For 7 crystals of space group P4/mmm that contain tellurium, the table gives the lattice parameter c, mean nearest-neighbour distance and density as calculated with r2SCAN+rVV10 in VASP. Unlike the other columns, the mean atomic mass follows directly from the formula.

```
crystal,mean atomic mass (u),c (Å),mean nearest-neighbour distance (Å),density (g/cm³)
HgCdTe2,142.1,6.07,3.03,8.48
Ge2TeSe,88.0,5.79,2.89,6.03
Cd2TeSe,107.8,5.88,2.93,7.08
HgPbTe2,165.7,6.30,3.14,8.84
SrMgTe2,91.8,6.38,3.19,4.71
TaTeF2,86.6,5.34,2.19,6.53
GaInTe2,109.9,6.04,3.02,6.63
```

The lattice parameter c ranges from 5.34 Å for TaTeF2 to 6.38 Å for SrMgTe2. Sorting by mean nearest-neighbour distance gives exactly the same order of crystals as sorting by lattice parameter c.